Crystals of space group Pm: minimum direct gap and effective hole mass

This entry holds the minimum direct gap and effective hole mass of 9 crystals of space group Pm, as calculated with PBE in SIESTA. Structural relaxation was done beforehand with PBEsol. Unlike the other columns, the mean atomic mass is taken from the formula rather than calculated.

| crystal | minimum direct gap (eV) | mean atomic mass (u) | hole mass (mₑ) |
|---|---|---|---|
| Hf2SiGeO8 | 2.5 | 48.8 | 1.81 |
| Al6AsP5 | 1.5 | 32.6 | 0.33 |
| BaHf2PbO6 | 4.0 | 79.8 | 0.68 |
| V3Ga3N8 | 0.9 | 33.9 | 1.47 |
| Mg2Hg2TeSe3 | 0.4 | 101.8 | 0.16 |
| LiNbBi2O6 | 2.8 | 61.4 | 2.39 |
| Cd8Se7S | 0.8 | 92.8 | 0.23 |
| BaTi2PbO6 | 2.0 | 53.6 | 0.61 |
| Ta3NbO10 | 2.7 | 56.8 | 2.03 |

Crystals with a larger minimum direct gap tend to have a larger effective hole mass as well, though not in every case. For BaHf2PbO6 and Hf2SiGeO8 the order is different: BaHf2PbO6 has the larger minimum direct gap (4.0 eV versus 2.5 eV), while its effective hole mass (0.68 mₑ) is smaller than that of Hf2SiGeO8 (1.81 mₑ). Comparing BaTi2PbO6 with V3Ga3N8 gives one more exception. The effective hole mass of BaTi2PbO6 is smaller than that of V3Ga3N8 (0.61 mₑ and 1.47 mₑ), even though BaTi2PbO6 has the larger minimum direct gap (2.0 eV and 0.9 eV).